## Band gap, ionisation energy and electron affinity of films that contain oxygen

This report covers 14 films that contain oxygen. Their band gap, ionisation energy and electron affinity were obtained from LDA calculations carried out with SIESTA 5.4.2. Before these calculations, the structures had already been relaxed with PBEsol.

| crystal | crystal structure | film | band gap (eV) | ionisation energy (eV) | electron affinity (eV) |
|---|---|---|---|---|---|
| SnO2(001) | Pbcn | 10.5 Å | 0.47 | 7.5 | 7.011 |
| TiGeO4(010) | Cmmm | 9.6 Å | 0.62 | 7.6 | 7.002 |
| HfSnO4(010) | Cmmm | 13.6 Å | 1.57 | 7.6 | 5.986 |
| SiGeO4(010) | P2_1/c | 4.3 Å | 3.04 | 8.8 | 5.799 |
| MgV2O6(110) | C2/m | 9.8 Å | 2.43 | 7.6 | 5.199 |
| ZnCdO2(11-20) | P3m1 | 6.8 Å | 1.02 | 6.0 | 5.007 |
| TaNO(110) | C2/m | 11.1 Å | 2.05 | 6.6 | 4.562 |
| SiO2(110) | rutile | 5.9 Å | 4.04 | 8.4 | 4.403 |
| MgSiO3(100) | C2/m | 5.2 Å | 2.75 | 6.6 | 3.854 |
| HfSiO4(110) | I4_1/amd | 9.3 Å | 4.35 | 8.1 | 3.776 |
| MgZnO2(001) | I4_1/amd | 10.6 Å | 1.64 | 4.9 | 3.225 |
| LiNbO3(11-20) | R3c | 5.1 Å | 3.46 | 6.5 | 3.062 |
| Y2Si2O7(110) | C2/m | 5.4 Å | 3.70 | 6.3 | 2.609 |
| Li4TaAlO6(010) | Amm2 | 15.5 Å | 3.07 | 5.4 | 2.357 |

HfSiO4(110) has the largest band gap in the table, at 4.35 eV, and SnO2(001) has the smallest band gap, at 0.47 eV. A smaller band gap is usually found in the crystals with a larger electron affinity, although not in every case. An example that breaks the trend is SiGeO4(010), which has a larger electron affinity than MgZnO2(001) (5.799 eV and 3.225 eV) but a band gap that is larger (3.04 eV and 1.64 eV). Likewise, HfSiO4(110) has a larger electron affinity than Li4TaAlO6(010) (3.776 eV and 2.357 eV), whereas its band gap, 4.35 eV, is larger than the 3.07 eV of Li4TaAlO6(010).